# Calculated volume per atom and elastic constant C12 of crystals of space group P-31m

We calculated the volume per atom and elastic constant C12 of 10 crystals of space group P-31m with PET-OMat-S, using UPET, and the results are listed below. The mean atomic mass does not come out of the calculations but follows from the chemical formula.

| crystal | volume per atom (Å³) | C12 (GPa) | mean atomic mass (u) |
|---|---|---|---|
| Zr10Pb7 | 23.9 | 63.55 | 139 |
| SrPt2O6 | 14.6 | 100.42 | 64 |
| Ti2N | 12.3 | 117.75 | 37 |
| In2MoO6 | 12.2 | 130.99 | 47 |
| NiAs2O6 | 10.2 | 139.16 | 34 |
| Nb6C5N | 11.3 | 160.93 | 53 |
| CrP2O6 | 9.4 | 181.55 | 23 |
| Ta6CN2 | 13.6 | 202.20 | 125 |
| ZrW5N6 | 10.5 | 247.36 | 91 |
| TiW5N6 | 10.1 | 255.71 | 88 |

- Crystals with a larger volume per atom tend to have a lower elastic constant C12, though not in every case.
- Compare Ta6CN2 with NiAs2O6: Ta6CN2 has a larger volume per atom (13.6 Å³ versus 10.2 Å³), and still its elastic constant C12 of 202.20 GPa is higher than the 139.16 GPa of NiAs2O6.
- The highest elastic constant C12 in the table belongs to TiW5N6 (255.71 GPa). The lowest elastic constant C12 belongs to Zr10Pb7 (63.55 GPa).